### Computed density and mean nearest-neighbour distance for a set of crystals of space group P6_3/mmc that contain oxygen

The table below lists the density and mean nearest-neighbour distance of 15 crystals of space group P6_3/mmc that contain oxygen. All values were calculated with PET-OMAD-S+D3(BJ) in UPET 0.3.1.

```
crystal	density (g/cm³)	mean nearest-neighbour distance (Å)
BaO	5.4	2.57
Ba3SrTa2O9	7.0	2.15
YAuO2	8.4	2.06
WO2	10.5	2.03
MoO2	6.4	2.02
AlInO3	5.9	1.93
InCuO2	6.5	1.90
CuScO2	4.8	1.88
GaCuO2	6.4	1.87
AlCuO2	5.2	1.86
K2CO3	2.5	1.77
LiO	2.5	1.77
Ag2CO3	5.9	1.68
Na2CO3	2.5	1.68
Li2CO3	2.2	1.60
```

The largest mean nearest-neighbour distance in the table belongs to BaO (2.57 Å), and the smallest belongs to Li2CO3 (1.60 Å). The density and the mean nearest-neighbour distance mostly move in the same direction. A crystal with a higher density usually also has a larger mean nearest-neighbour distance.

One exception: InCuO2 has a higher density than BaO (6.5 g/cm³ against 5.4 g/cm³), while the mean nearest-neighbour distance of InCuO2 is smaller (1.90 Å against 2.57 Å). The series Li2CO3 1.60 Å, Na2CO3 1.68 Å, K2CO3 1.77 Å differs only in one element, taken further down the same group each time. Along it, the mean nearest-neighbour distance increases steadily.